For 10 crystals that contain sulfur, the table gives the minimum direct gap and minimum optical phonon frequency as obtained from HSE06 calculations carried out with the unnamed plane-wave code. The mean atomic mass in the table is not a result of the calculations but follows directly from the chemical formula.

```
crystal       structure  minimum direct gap (eV)  min. optical phonon at Γ (cm⁻¹)  mean atomic mass (u)
HfS2             Pca2_1                      2.3                            72.03                 80.87
SrAg2S2        I4_1/amd                      3.1                            20.44                 73.50
In2CuAgS4           I-4                      1.3                            51.36                 66.16
In2S3              C2/m                      1.5                           -52.48                 65.16
WMoS6              P4/n                      1.9                            11.20                 59.02
ZnCu2SiSe2S2         C2                      2.0                            72.33                 55.33
ZrS2              Fd-3m                      1.2                            58.72                 51.78
Sr2MgS3           P-3m1                      4.1                            89.44                 49.29
GeS2              I-42d                      3.9                            97.55                 45.58
Li2ZnSiSe2S2         C2                      3.5                            88.72                 41.18
```

Crystals with a larger minimum direct gap tend to have a higher minimum optical phonon frequency as well, although the trend is not without exceptions. WMoS6 and ZrS2 show that the rule can fail. The minimum direct gap is larger for WMoS6 (1.9 eV) than for ZrS2 (1.2 eV), whereas the minimum optical phonon frequency is lower for WMoS6 (11.20 cm⁻¹) than for ZrS2 (58.72 cm⁻¹). Of the crystals listed, GeS2 has the highest minimum optical phonon frequency, 97.55 cm⁻¹, and In2S3 the lowest, -52.48 cm⁻¹. A negative entry in this table should not be read as a frequency below zero. By convention it marks an imaginary frequency, and an imaginary frequency tells us that the structure is not stable in this form.